The table lists the formation energy, density and density of states near the Fermi level of 9 crystals that contain tellurium, all calculated with LDA in GPAW.

```
crystal	formation energy (eV/atom)	density (g/cm³)	DOS within 0.2 eV of the Fermi level (states/eV per atom)
SnTeSe (R3m)	-0.098	6.9	0.587
NbWTeS3 (P3m1)	-0.902	7.3	0.447
GaAuTe2 (P-3m1)	-0.087	9.2	0.420
GaAuTe2 (P3m1)	-0.113	7.4	0.366
MoTeSe2C2 (P2/m)	0.851	5.6	0.326
HfTe2 (CdI2 type)	-0.827	8.8	0.309
Zn3SiTe (Pmmm)	0.237	5.8	0.302
Pt2TeSeS2 (Cm)	-0.463	9.6	0.243
CdSnTeSe (Pmm2)	-0.317	6.9	0.145
```

Here the density of states near the Fermi level gives no clear guide to the formation energy. The density of states near the Fermi level ranges from 0.145 states/eV per atom for CdSnTeSe to 0.587 states/eV per atom for SnTeSe.